Calculated work function and mean nearest-neighbour distance for single layers

The table gives calculated work function and mean nearest-neighbour distance for 9 single layers. The calculations were done in SIESTA at the revPBE level.

| crystal | work function (eV) | mean nearest-neighbour distance (Å) |
|---|---|---|
| TaO2 | 6.8 | 2.09 |
| CoS2 | 5.9 | 2.28 |
| ZrSnSe4 | 5.8 | 2.75 |
| CoSe2 | 5.3 | 2.43 |
| TiSe2 | 5.2 | 2.60 |
| ZrSnTe4 | 5.2 | 2.96 |
| CoTe2 | 4.8 | 2.60 |
| CuO | 4.7 | 1.98 |
| NiO | 4.5 | 1.93 |

Of all the crystals in the table, ZrSnTe4 has the largest mean nearest-neighbour distance (2.96 Å) and NiO the smallest (1.93 Å). We looked for a link between the work function and the mean nearest-neighbour distance, but in this table there is no clear one.